**Calculated maximum shift of a host atom and defect formation energy of point defects in crystals that contain chlorine**

The table lists the maximum shift of a host atom and defect formation energy of 13 point defects in crystals that contain chlorine, calculated with PET-OMat-S+D3(BJ) in UPET 0.3.1.

```
crystal        crystal structure                                             defect  max. shift of a host atom (Å)  defect formation energy (eV)
Mg3ICl5                     P31m  Mg-on-Cl antisite (site 1 of 2), cell of 27 atoms                          0.530                         5.208
NbS2Cl2                     C2/m                       Nb vacancy, cell of 29 atoms                          0.386                         5.043
K2BrCl                    P4/mmm                       Cl vacancy, cell of 31 atoms                          0.110                         4.736
Cs2ScAgCl6                 Fm-3m                Ag-on-Cs antisite, cell of 30 atoms                          0.821                         4.473
K4Br3Cl                    Im-3m                       Br vacancy, cell of 31 atoms                          0.322                         3.995
HfCl4                       P2/c         Cl vacancy (1-fold site), cell of 29 atoms                          0.645                         3.351
Cu3BiSe2ClO8                Pmmn                Cu-on-Se antisite, cell of 30 atoms                          0.346                         2.618
Pb2I3Cl                     P3m1                   H interstitial, cell of 37 atoms                          0.182                         1.451
Cs3Rb3IBr2Cl3               Cmm2                  Rb interstitial, cell of 37 atoms                          1.406                         1.361
Li5BrCl4                  I4/mmm  Br-on-Cl antisite (site 1 of 2), cell of 50 atoms                          0.124                         0.605
Cu3TeS3Cl                    R3m                       Cu vacancy, cell of 31 atoms                          0.152                         0.365
CsAuCl3                   I4/mmm                  Cl interstitial, cell of 31 atoms                          2.466                        −0.020
LiPdClO6                    P312                  Pd interstitial, cell of 28 atoms                          0.538                        −2.781
```

Among these crystals, the defect formation energy is highest for the Mg-on-Cl antisite in Mg3ICl5 (5.208 eV) and lowest for the Pd interstitial in LiPdClO6 (−2.781 eV). The maximum shift of a host atom and the defect formation energy appear unrelated across these crystals. The maximum shift of a host atom is almost equal for the Mg-on-Cl antisite in Mg3ICl5 and the Pd interstitial in LiPdClO6, at 0.530 Å and 0.538 Å. Their defect formation energies differ clearly, at 5.208 eV and −2.781 eV.

The defects are neutral. For their energies, atoms are taken from or given to the pure elements.